### Calculated formation energy and volume per atom of crystals that contain aluminium

The table lists the formation energy and volume per atom of 8 crystals that contain aluminium, calculated with PET-OMat-S in UPET. The mean atomic mass is not a calculated result but follows from the formula.

\begin{tabular}{lrrrr}
\hline
crystal & structure & formation energy (eV/atom) & volume per atom (Å³) & mean atomic mass (u) \\
\hline
Al3B5N8 & C2 & -1.074 & 8.98 & 15 \\
TiAl5 & R32 & -0.192 & 16.30 & 30 \\
Y3Al5N8 & Cm & -1.324 & 13.25 & 32 \\
Al5Co2 & C2/m & -0.336 & 13.79 & 36 \\
CrAl8Mo & C2/m & -0.164 & 15.03 & 36 \\
LaMn4Al8 & I4/mmm & -0.332 & 15.45 & 44 \\
Al3CuAg & P3m1 & -0.058 & 16.57 & 50 \\
AlIn3As3P & R3m & -0.286 & 27.22 & 78 \\
\hline
\end{tabular}

AlIn3As3P has the largest volume per atom, 27.22 Å³, and Al3B5N8 the smallest, 8.98 Å³. A larger volume per atom tends to go with a higher mean atomic mass. TiAl5 and Al5Co2 run against this: TiAl5 has the larger volume per atom (16.30 Å³ against 13.79 Å³), yet its mean atomic mass is lower (30 u against 36 u).